**Calculated maximum shift of a host atom, outward shift of the neighbours and gap between filled and empty levels for point defects in crystals that contain sulfur**

In this example, SIESTA and AM05 were used to calculate the maximum shift of a host atom, outward shift of the neighbours and gap between filled and empty levels for 6 point defects in crystals that contain sulfur, and the results are collected in the table below.

| crystal | crystal structure | defect | max. shift of a host atom (Å) | mean outward shift of neighbours (Å) | gap between filled and empty levels (eV) |
|---|---|---|---|---|---|
| Rb2S | antifluorite | Rb vacancy, cell of 23 atoms | 0.2 | 0.1 | 0.00 |
| SnS2 | – | Sn-on-S antisite, sheet, cell of 36 atoms | 0.2 | 0.1 | 0.13 |
| Mg4CdS5 | R3m | Mg vacancy (site 2 of 4), cell of 29 atoms | 0.0 | 0.0 | 0.00 |
| CdPbSeS | R3m | S-on-Pb antisite, cell of 28 atoms | 0.4 | 0.0 | 0.63 |
| Bi3SbS6 | – | S vacancy (site 3 of 6), sheet, cell of 29 atoms | 0.2 | −0.2 | 0.98 |
| CdS | zinc blende | S vacancy, cell of 31 atoms | 0.5 | −0.5 | 1.93 |

One trend stands out: when the outward shift of the neighbours is larger, the gap between filled and empty levels is in most cases smaller. Looking closely, the Sn-on-S antisite in SnS2 and the Mg vacancy in Mg4CdS5 do not fit the pattern. The outward shift of the neighbours is 0.1 Å for the Sn-on-S antisite in SnS2 and 0.0 Å for the Mg vacancy in Mg4CdS5, while the gap between filled and empty levels is 0.13 eV for the Sn-on-S antisite in SnS2 and 0.00 eV for the Mg vacancy in Mg4CdS5, so the gap between filled and empty levels of the Sn-on-S antisite in SnS2 is larger.